## Computed volume per atom, density and density of states near the Fermi level of crystals that contain yttrium

We calculated the volume per atom, density and density of states near the Fermi level of 10 crystals that contain yttrium with vdW-DF-C09, using SIESTA 5.4.2, and collected the results in the table below.

| crystal | volume per atom (Å³) | density (g/cm³) | DOS within 0.2 eV of the Fermi level (states/eV per atom) |
|---|---|---|---|
| YInAu2 (Heusler) | 20.5 | 12.087 | 0.4 |
| YZrHf2 (P-6m2) | 23.5 | 9.480 | 0.9 |
| LuYGa2In4 (Pmm2) | 22.0 | 8.124 | 0.4 |
| YIn3 (Cu3Au type) | 24.0 | 7.483 | 0.4 |
| YGa2 (P6/mmm) | 20.4 | 6.204 | 0.4 |
| Y2In (P6_3/mmc) | 27.2 | 5.945 | 1.3 |
| Y2Mg3Cd5 (Amm2) | 23.7 | 5.703 | 0.5 |
| Y3Sc3FeSb2 (Amm2) | 23.5 | 5.499 | 1.0 |
| KYNb2O6 (I-42m) | 12.4 | 5.474 | 0.4 |
| YAl2Si2 (P-3m1) | 19.9 | 3.322 | 0.3 |

On the whole, the density of states near the Fermi level goes up with the volume per atom: where the volume per atom is larger, the density of states near the Fermi level is mostly higher too. The trend does not hold for YIn3 and YZrHf2. The volume per atom is 24.0 Å³ for YIn3 and 23.5 Å³ for YZrHf2, while the density of states near the Fermi level is 0.4 states/eV per atom for YIn3, which is lower than the 0.9 states/eV per atom of YZrHf2.